### Calculated elastic constant C12, longitudinal speed of sound and volume per atom for crystals that contain palladium

I ran r2SCAN calculations in VASP 6.6.1 for 6 crystals that contain palladium. The table gives their elastic constant C12, longitudinal speed of sound and volume per atom.

| crystal | C12 (GPa) | longitudinal speed of sound (km/s) | volume per atom (Å³) |
|---|---|---|---|
| YCdPd (half-Heusler) | 55 | 3.81 | 24.30 |
| HgPd (P4/mmm) | 100 | 3.47 | 17.69 |
| Ga2Pd (antifluorite) | 103 | 4.11 | 17.30 |
| YPd3 (Cu3Au type) | 110 | 4.71 | 17.22 |
| Zr3Pd5 (P4/mmm) | 159 | 4.88 | 17.59 |
| Pd3Ru (Cu3Au type) | 184 | 5.32 | 14.56 |

For volume per atom, YCdPd is at the top with 24.30 Å³. Pd3Ru is at the bottom with 14.56 Å³. Crystals with a larger volume per atom mostly have a lower elastic constant C12. It is a tendency, not a strict rule. Zr3Pd5 is one case that doesn't fit. Its volume per atom of 17.59 Å³ is larger than the 17.30 Å³ of Ga2Pd. Its elastic constant C12 of 159 GPa is higher than the 103 GPa of Ga2Pd. The volume per atom hardly differs between HgPd and Zr3Pd5 (17.69 Å³ and 17.59 Å³). The elastic constant C12 does: 100 GPa for HgPd, 159 GPa for Zr3Pd5.